The following table lists 8 films with (001) faces together with their surface energy and mean nearest-neighbour distance, values that were obtained from LDA calculations carried out in VASP.

```
crystal,crystal structure,film,surface energy (J/m²),mean nearest-neighbour distance (Å)
CoNi2O3(001),Immm,8.9 Å,0.74,1.933
Al(001),fcc,6.0 Å,1.13,2.822
PbS(001),rock salt,5.9 Å,0.25,2.646
MgAg2(001),Immm,8.8 Å,1.41,2.765
PdSe2(001),Pa-3,12.2 Å,0.46,2.454
W(001),bcc,4.7 Å,4.57,2.652
HfC(001),rock salt,6.9 Å,2.15,2.236
SiO2(001),P4_12_12,8.6 Å,2.29,1.586
```

For the crystals considered here, knowing the mean nearest-neighbour distance says little about the surface energy, as no consistent relation between them can be seen. Although the mean nearest-neighbour distance of PbS(001) (2.646 Å) is almost identical to that of W(001) (2.652 Å), the two differ markedly in surface energy, with 0.25 J/m² against 4.57 J/m². Of all the crystals listed, W(001) shows the highest surface energy (4.57 J/m²), while the lowest surface energy belongs to PbS(001) (0.25 J/m²).